This table holds calculated volume per atom and formation energy for 18 crystals that contain germanium. The method was PBE, run in CP2K 2026.2.

| crystal | volume per atom (Å³) | formation energy (eV/atom) |
|---|---|---|
| GeSn6C5 (Cm) | 18.577 | 0.846 |
| Ge3Sn2C3 (P3m1) | 17.745 | 0.738 |
| TaSiGe2 (P-4m2) | 24.042 | 0.692 |
| Si5GeSn2 (R3m) | 24.605 | 0.156 |
| SiGe7 (Amm2) | 23.522 | 0.009 |
| NiGe (CsCl type) | 13.308 | -0.054 |
| LiMg2Ge (F-43m) | 19.228 | -0.132 |
| Ir4SiGe (R-3m) | 15.598 | -0.149 |
| Ge4SeS7 (R3m) | 20.719 | -0.180 |
| NbGe2 (Cmcm) | 17.190 | -0.191 |
| V2CoRhGe2 (Pmn2_1) | 13.823 | -0.280 |
| Ta3V7Ge6 (P-62m) | 14.959 | -0.328 |
| Ti3WSi5Ge3 (P2) | 14.814 | -0.351 |
| Ni4Si3Ge (Pm) | 12.687 | -0.410 |
| PdPt3SiGe3 (Pm) | 16.576 | -0.482 |
| Hf5GeN8 (I-4) | 12.994 | -1.273 |
| WGeO5 (Pmma) | 12.742 | -1.677 |
| Zr3GeO8 (Amm2) | 11.396 | -2.826 |

The formation energy is highest for GeSn6C5 and lowest for Zr3GeO8. The values are 0.846 eV/atom and -2.826 eV/atom. The volume per atom tends to follow the formation energy. It is mostly larger where the formation energy is higher. Check NiGe and PdPt3SiGe3 for yourself. NiGe has the higher formation energy (-0.054 eV/atom, against -0.482 eV/atom for PdPt3SiGe3), yet its volume per atom (13.308 Å³) is smaller than that of PdPt3SiGe3 (16.576 Å³). 3 crystals in the table contain tin. Their mean formation energy is 0.580 eV/atom. The others average -0.509 eV/atom.